**Calculated volume per atom and band gap of crystals that contain iridium**

Listed here are volume per atom and band gap for 8 crystals that contain iridium. They were obtained from calculations with GPAW at the SCAN level. The column of mean atomic mass is included for reference and is determined by composition alone.

```
crystal	mean atomic mass (u)	volume per atom (Å³)	band gap (eV)
Al2Ir (antifluorite)	82.06	16.4	0.0
ZrIrSb (half-Heusler)	135.07	20.6	1.8
IrRu (P-3m1)	146.64	13.6	0.0
LiIr (WC type)	99.58	12.9	0.0
HfIrSb (half-Heusler)	164.16	20.2	1.2
IrRu (WC type)	146.64	13.6	0.0
TiIrSb (half-Heusler)	120.62	18.8	1.1
TiAlIrRu (F-43m)	92.03	13.7	0.4
```

Crystals with a larger volume per atom tend to have a larger band gap as well, though not in every case. Al2Ir and TiAlIrRu do not follow this tendency. Al2Ir has the larger volume per atom (16.4 Å³ against 13.7 Å³), but its band gap (0.0 eV) is smaller than that of TiAlIrRu (0.4 eV). The 3 crystals that contain antimony have a mean band gap of 1.4 eV. For the others the mean is 0.1 eV. Replacing one element by the next one down its group does not shift the band gap in a consistent direction: TiIrSb 1.1 eV, ZrIrSb 1.8 eV, HfIrSb 1.2 eV.